## Results for crystals of space group P3m1: mean nearest-neighbour distance and density

This table covers 13 crystals of space group P3m1. Their mean nearest-neighbour distance and density come from PET-OMat-S calculations run in UPET. Of the quantities shown, the mean atomic mass is the one set by the formula alone. Some of these crystals exist only on paper, and calculations of this kind do not show which can be made.

| crystal | mean nearest-neighbour distance (Å) | density (g/cm³) | mean atomic mass (u) |
|---|---|---|---|
| Al2Ga3BN6 | 1.796 | 4.824 | 29.83 |
| YScBN3 | 2.147 | 4.922 | 31.12 |
| Mg3Zn5O8 | 1.998 | 4.440 | 32.99 |
| AlNi | 2.440 | 5.568 | 42.84 |
| Si3Ge13 | 2.453 | 4.614 | 64.28 |
| V2GeSn | 2.579 | 6.271 | 73.31 |
| NiCuSbAs | 2.495 | 7.743 | 79.73 |
| La2Zn3Ni3PdGe3 | 2.640 | 7.794 | 81.20 |
| Ni7Pd2Sn3 | 2.547 | 9.781 | 81.65 |
| Ga2InSb2N | 2.418 | 5.562 | 85.30 |
| Cd6Se5S | 2.656 | 5.209 | 91.78 |
| In2SbAs | 2.737 | 5.342 | 106.58 |
| Hg4Se3S | 2.670 | 7.445 | 133.92 |

Where the mean nearest-neighbour distance is larger, the mean atomic mass is usually higher too. V2GeSn and Ga2InSb2N run against this tendency: V2GeSn has the larger mean nearest-neighbour distance (2.579 Å against 2.418 Å), yet its mean atomic mass is lower, 73.31 u against 85.30 u. The mean nearest-neighbour distance barely differs between Cd6Se5S (2.656 Å) and Hg4Se3S (2.670 Å), while the mean atomic mass does: 91.78 u against 133.92 u.